### Films that contain sulfur: surface energy and mean nearest-neighbour distance

Here are surface energy and mean nearest-neighbour distance for 9 films that contain sulfur. All values come from Stillinger-Weber calculations run in LAMMPS 22 Jul 2025.

```
crystal	crystal structure	film	surface energy (J/m²)	mean nearest-neighbour distance (Å)
Cd5Te4S(11-20)	R3m	9.0 Å	0.6	2.716
Cd2TeS(11-20)	R3m	8.9 Å	0.7	2.598
CdHgS2(100)	Pmn2_1	8.3 Å	0.8	2.529
ZnHgSeS(11-20)	R3m	8.3 Å	0.8	2.429
Cd2SeS(11-20)	R3m	8.6 Å	0.8	2.549
CdS(110)	zinc blende	14.6 Å	0.9	2.527
Zn3SeS2(100)	Imm2	7.7 Å	1.1	2.372
Zn5SeS4(100)	Imm2	7.7 Å	1.1	2.358
Zn2CdS3(100)	Cmc2_1	17.8 Å	1.1	2.375
```

The mean nearest-neighbour distance of Cd5Te4S(11-20) is largest in the table at 2.716 Å, while that of Zn5SeS4(100) is smallest at 2.358 Å. In most cases the crystal with the higher surface energy has the smaller mean nearest-neighbour distance. Compare CdS(110) with ZnHgSeS(11-20): surface energy is 0.9 J/m² and 0.8 J/m², mean nearest-neighbour distance is 2.527 Å and 2.429 Å. So CdS(110) has the higher surface energy but the larger mean nearest-neighbour distance.